The table below lists distance to the site's neighbours, gap between filled and empty levels and change in volume per atom for 6 arsenic-doped crystals that contain antimony. All values were calculated at the PBE level with the unnamed code.

```
crystal,crystal structure,defect,mean distance to neighbours (Å),gap between filled and empty levels (eV),change in volume (%)
NaSb3F10,P6_3,"As-doped, cell of 28 atoms",1.79,4.91,0.6
CaSb2O6,P-31m,"As-doped, cell of 72 atoms",1.89,2.71,-0.9
Ag3SbS3,R3c,"As-doped, cell of 42 atoms",2.31,0.98,-0.7
GaAlSb2,R3m,"As-doped, cell of 64 atoms",2.55,0.12,-0.7
GeSnSb2Te5,Cm,"As-doped, cell of 36 atoms",2.85,0.00,-1.0
Sb4Te4SeS,P1,"As-doped, cell of 30 atoms",2.78,0.00,-3.4
```

In general, the gap between filled and empty levels is smaller where the distance to the site's neighbours is larger. The relation is a tendency, not a rule.